Results for crystals that contain lead, formation energy and band gap

The table below lists formation energy and band gap for 9 crystals that contain lead, all calculated with PBEsol in Quantum ESPRESSO.

```
crystal,structure,formation energy (eV/atom),band gap (eV)
Y2ZrPbO6,R32,-2.85,1.9
CsPbI2Cl,Pmmm,-1.28,2.2
CsRbPb2Br6,P4/mmm,-1.38,1.4
AlPbP,P3m1,-0.16,0.0
SrPb2F6,P-3m1,-2.89,4.6
Sn4PbTe5,I4/mmm,-0.31,0.0
AuPb4,Ccce,-0.02,0.0
CdPb3Te2S2,Cmm2,-0.38,0.0
Mg5Pb,R32,-0.03,0.0
```

In general, a larger band gap goes with a lower formation energy in this table. Compare CsPbI2Cl with Y2ZrPbO6: CsPbI2Cl has the larger band gap, 2.2 eV against 1.9 eV, while its formation energy of -1.28 eV/atom is higher than the -2.85 eV/atom of Y2ZrPbO6. For SrPb2F6 the formation energy is -2.89 eV/atom, the lowest in the set, whereas AuPb4 reaches -0.02 eV/atom, the highest. As a rule, PBEsol underestimates band gaps compared with measurement.